## Density, lattice parameter b and mean nearest-neighbour distance of crystals of space group Pm that contain germanium

For 12 crystals of space group Pm that contain germanium I computed the density, lattice parameter b and mean nearest-neighbour distance with vdW-DF-cx in SIESTA, and the results are collected in the table below.

```
crystal,density (g/cm³),b (Å),mean nearest-neighbour distance (Å)
NiPt3Si2Ge2,11.577,3.5972,2.41
TiPt3Si3Ge,10.409,3.6012,2.47
ZrTa3Si3Ge,10.222,3.7865,2.54
Ni2PtSi2Ge,9.262,3.3478,2.41
Co2Ni2SiGe3,7.727,3.2832,2.32
Ni4SiGe3,7.588,3.4155,2.33
TiPd3Si3Ge,7.126,3.1130,2.51
CoNi2Si2Ge,7.072,3.2234,2.35
Ti3TaSi3Ge,6.597,3.6012,2.59
TiNi3Si3Ge,5.913,3.0120,2.37
GeSn,5.372,4.3762,2.64
Ge4Se3S,5.157,3.8679,2.57
```

- GeSn has the largest lattice parameter b in the table at 4.3762 Å, while TiNi3Si3Ge has the smallest at 3.0120 Å.
- As a rough rule in this table, the lattice parameter b is larger for crystals whose mean nearest-neighbour distance is larger, although not every pair follows it.
- One pair that goes against the trend is TiPd3Si3Ge and Ni4SiGe3. The mean nearest-neighbour distance is 2.51 Å for TiPd3Si3Ge and 2.33 Å for Ni4SiGe3, while the lattice parameter b is 3.1130 Å and 3.4155 Å, so the lattice parameter b of TiPd3Si3Ge is smaller despite its larger mean nearest-neighbour distance.
- A further case that does not fit is TiNi3Si3Ge compared with Co2Ni2SiGe3: even with the larger mean nearest-neighbour distance of the two, 2.37 Å against 2.32 Å, TiNi3Si3Ge shows a smaller lattice parameter b of 3.0120 Å, while Co2Ni2SiGe3 sits at 3.2832 Å.
- For TiNi3Si3Ge 3.0120 Å, TiPd3Si3Ge 3.1130 Å, TiPt3Si3Ge 3.6012 Å the lattice parameter b goes up with each step down the group.